# Calculated work function and density of states near the Fermi level of films that contain tantalum

Listed below are 9 films that contain tantalum together with their work function and density of states near the Fermi level. These values were obtained from calculations with PBE performed in CP2K. The calculations used structures that had previously been relaxed with PBEsol.

| crystal | crystal structure | film | work function (eV) | DOS within 0.2 eV of the Fermi level (states/eV per atom) |
|---|---|---|---|---|
| ScTaAlGa(110) | Pmm2 | 4.7 Å | 4.0 | 0.98 |
| TaCu(10-10) | R-3m | 4.0 Å | 4.2 | 0.91 |
| TiTaRu2(110) | P4/mmm | 6.5 Å | 4.7 | 0.78 |
| TaSiGe(0001) | P3_212 | 11.1 Å | 4.4 | 0.67 |
| TaP(11-20) | WC type | 6.6 Å | 4.2 | 0.53 |
| Ta2MoSi6(001) | C222 | 19.6 Å | 4.1 | 0.49 |
| TaInSe2(11-20) | P-6m2 | 6.8 Å | 4.4 | 0.44 |
| Ta3CN2(010) | Amm2 | 18.3 Å | 4.5 | 0.34 |
| Hf2Ta3C5(010) | Immm | 6.8 Å | 3.6 | 0.20 |

The highest density of states near the Fermi level in the table was found for ScTaAlGa(110) (0.98 states/eV per atom), the lowest for Hf2Ta3C5(010) (0.20 states/eV per atom). The values in the table gave no indication that the work function depended on the density of states near the Fermi level in a systematic way.